For this part of the work we calculated the minimum direct gaps of 7 crystals of space group R3m that contain oxygen, using LDA as implemented in CP2K 2026.2, and the results are collected in the table below. We took the crystal structures as relaxed earlier with r2SCAN. Unlike the other columns, the mean atomic mass was not calculated but taken from the formula of each crystal.

```
crystal    minimum direct gap (eV)  mean atomic mass (u)
ScH3C3O6                     3.461                 13.85
Mg2Zn5O7                     0.914                 34.82
AlInO3                       2.364                 37.96
Zn3AlInO6                    0.550                 39.45
ScZnInO4                     1.714                 41.31
InGaZnO4                     1.131                 44.85
ZrSnPb2O6                    2.813                 72.03
```

As far as this table shows, the minimum direct gap and the mean atomic mass vary independently of each other. If we group together the 4 crystals that contain zinc, their mean minimum direct gap comes to 1.077 eV, while the other crystals average 2.879 eV. The largest minimum direct gap in the table belongs to ScH3C3O6 (3.461 eV), and the smallest to Zn3AlInO6 (0.550 eV).